This table contains 7 crystals that contain yttrium. Their effective electron mass and volume per atom were computed in VASP with LAK.

```
crystal,structure,electron mass (mₑ),volume per atom (Å³)
YAlIn2N4,Cm,0.188,15.228
YInN2,R-3m,0.204,13.982
KYSn2O6,Amm2,0.257,13.357
YAl2GaN4,Cm,0.266,12.748
YInH6O6,P-6,0.395,8.643
Y2SeO2,P-3m1,0.672,17.828
KYHf2O6,Amm2,1.157,13.878
```

The volume per atom does not follow the effective electron mass in any clear way here. For KYHf2O6 an effective electron mass of 1.157 mₑ was obtained, the largest in the set, and for YAlIn2N4 one of 0.188 mₑ, the smallest. Among the crystals, 4 contain oxygen. Their mean effective electron mass is 0.620 mₑ, against 0.219 mₑ for the remainder.